Work function and net spin moment per atom of films that contain nickel

Listed here are 7 films that contain nickel together with their work function and net spin moment per atom. The calculations used PBE as implemented in SIESTA. Before these calculations, all structures had been relaxed with PBEsol.

```
crystal            crystal structure                    film  work function (eV)  net moment per atom (μB)
Ni3Ru2(001)                        –  9 Å, Ru at the surface                 5.0                     0.215
Ni2Pt(001)                      Immm                  11.6 Å                 4.0                     0.593
ZnFeNi2(110)                    Pmmm                   6.1 Å                 4.5                     0.940
Mn2NiAuSb2(11-20)                R3m                   8.6 Å                 4.2                     1.480
MnCoNiPd(110)                   Pmm2                   4.2 Å                 4.6                     1.674
Fe2CoNi(110)                  P4/mmm                   8.1 Å                 4.6                     1.996
Fe5Ni2(100)                     C2/m                   8.2 Å                 4.3                     2.071
```

Sorting the table by work function leaves the net spin moment per atom without any clear pattern. For the 3 entries that contain iron, the mean net spin moment per atom comes to 1.669 μB, while the rest come to 0.990 μB. At the top of the range in net spin moment per atom stands Fe5Ni2(100) with 2.071 μB. At the bottom stands Ni3Ru2(001) with 0.215 μB.